**Films that contain platinum: density of states near the Fermi level and work function**

Below are r2SCAN+SOC results for 12 films that contain platinum. The calculations were run in the unnamed plane-wave code and give the density of states near the Fermi level and work function of each crystal. Structural relaxation was done separately, using PBE.

| crystal | crystal structure | film | DOS within 0.2 eV of the Fermi level (states/eV per atom) | work function (eV) |
|---|---|---|---|---|
| PtRh(101) | P4/mmm | 15.8 Å | 1.685 | 5.43 |
| VNiPt(010) | Imm2 | 5.5 Å | 1.566 | 4.53 |
| LaInPt(10-10) | P-62m | 6.7 Å | 0.778 | 2.66 |
| TaPtWSi2Ge(100) | – | 8 Å, Pt at the surface | 0.612 | 4.83 |
| Ti3Ni2PtGe6(110) | – | 10 Å, Pt at the surface | 0.595 | 4.60 |
| Pt3Te4Se2(010) | Cm | 6.0 Å | 0.516 | 5.22 |
| PtBi2(10-10) | P31m | 17.3 Å | 0.493 | 4.22 |
| Pt2W10Si15Ge3(010) | – | 12 Å, Pt at the surface | 0.445 | 4.79 |
| NiPtSi2(010) | Pmc2_1 | 17.6 Å | 0.411 | 4.74 |
| Pt2SiGe(010) | Pmc2_1 | 18.3 Å | 0.364 | 4.71 |
| Ni2Pt2SiGe3(010) | – | 11 Å, Si at the surface | 0.356 | 4.95 |
| NiPtGe2(010) | – | 11 Å, Ge at the surface | 0.356 | 4.79 |

Work function and density of states near the Fermi level show no clear relation in this table. Splitting the table helps here. The 6 crystals that contain germanium average 0.455 states/eV per atom in density of states near the Fermi level, and the rest average 0.908 states/eV per atom. In work function, VNiPt(010) and Ti3Ni2PtGe6(110) are almost the same, with 4.53 eV and 4.60 eV. In density of states near the Fermi level, they differ markedly, with 1.566 states/eV per atom and 0.595 states/eV per atom.